Below you'll find the minimum direct gaps of 18 crystals of space group R-3. Everything was calculated in VASP 6.6.1 at the G0W0@PBE level. The geometries come from an earlier relaxation with PBEsol. The mean atomic mass is fixed by the formula alone and isn't an output of the calculations.

| crystal | minimum direct gap (eV) | mean atomic mass (u) |
|---|---|---|
| Ba2TaBiO6 | 3.5 | 76.1 |
| Ba2SrTeO6 | 5.8 | 58.6 |
| LiBiF6 | 6.2 | 41.2 |
| LiAuF6 | 5.5 | 39.7 |
| CuBiC2O6 | 2.0 | 39.3 |
| LiNbCl6 | 4.0 | 39.1 |
| CaPbC2O6 | 6.2 | 36.7 |
| Na2MoSnO6 | 3.8 | 35.7 |
| NaNbO3 | 6.1 | 32.8 |
| Li2NbSbO6 | 5.0 | 32.5 |
| BaTiB2O6 | 4.7 | 30.3 |
| Al3InO6 | 6.1 | 29.2 |
| AlGaO3 | 6.5 | 28.9 |
| LiNbF6 | 9.6 | 26.7 |
| NaAsF6 | 10.5 | 26.5 |
| LiAsO3 | 6.3 | 26.0 |
| MgSiO3 | 8.9 | 20.1 |
| CaMgC2O6 | 9.0 | 18.4 |

NaAsF6 has the largest minimum direct gap here, 10.5 eV. At the other end is CuBiC2O6, with 2.0 eV. Mean atomic mass and minimum direct gap mostly pull in opposite directions in this table. It doesn't hold for LiBiF6 compared with BaTiB2O6. Its mean atomic mass is higher (41.2 u against 30.3 u), yet its minimum direct gap, at 6.2 eV, is larger than that of BaTiB2O6, at 4.7 eV. Averaged over the 3 crystals that contain bismuth, minimum direct gap comes to 3.9 eV. For all the others it's 6.5 eV. The mean atomic mass of LiAuF6 is 39.7 u, that of CuBiC2O6 is 39.3 u, so hardly any difference. Their minimum direct gap, though, is 5.5 eV versus 2.0 eV.